The minimum optical phonon frequency, volume per atom and formation energy of crystals that contain gallium from calculation

The following table gives 10 crystals that contain gallium together with their minimum optical phonon frequency, volume per atom and formation energy, as obtained from r2SCAN calculations run in the unnamed plane-wave code.

```
crystal      structure  min. optical phonon at Γ (cm⁻¹)  volume per atom (Å³)  formation energy (eV/atom)
AlGa4N5            R3m                             91.6                  11.2                       -0.84
Ga2In3N5          Imm2                             83.4                  13.8                       -0.27
AlGaAs2N4         P3m1                            -27.3                  14.7                       -0.03
GaPt3       Cu3Au type                             89.1                  14.9                       -0.46
Ga4Ni           I4/mmm                             81.3                  16.7                       -0.15
CaGa2         P6_3/mmc                            107.5                  21.0                       -0.60
AlGa2AsP2         Imm2                            103.8                  21.1                       -0.56
GaBSb2             R3m                             61.1                  23.3                        0.22
GaInSb2            R3m                             38.3                  32.0                       -0.21
GaAgHg2Te4       I-42m                             22.3                  33.0                       -0.27
```

At one end of the range is GaBSb2, whose formation energy is highest in the table at 0.22 eV/atom, and at the other end is AlGa4N5, whose formation energy is lowest, at -0.84 eV/atom. A higher formation energy and a lower minimum optical phonon frequency tend to go together in these crystals, even if not every crystal fits the pattern. Ga4Ni and GaAgHg2Te4 are an example that does not fit. Although the formation energy of Ga4Ni is higher (-0.15 eV/atom, versus -0.27 eV/atom for GaAgHg2Te4), its minimum optical phonon frequency is higher (81.3 cm⁻¹, versus 22.3 cm⁻¹). A negative value in the phonon table should not be read as a real frequency below zero. It stands for an imaginary frequency, and that is a sign that the structure is unstable in this form.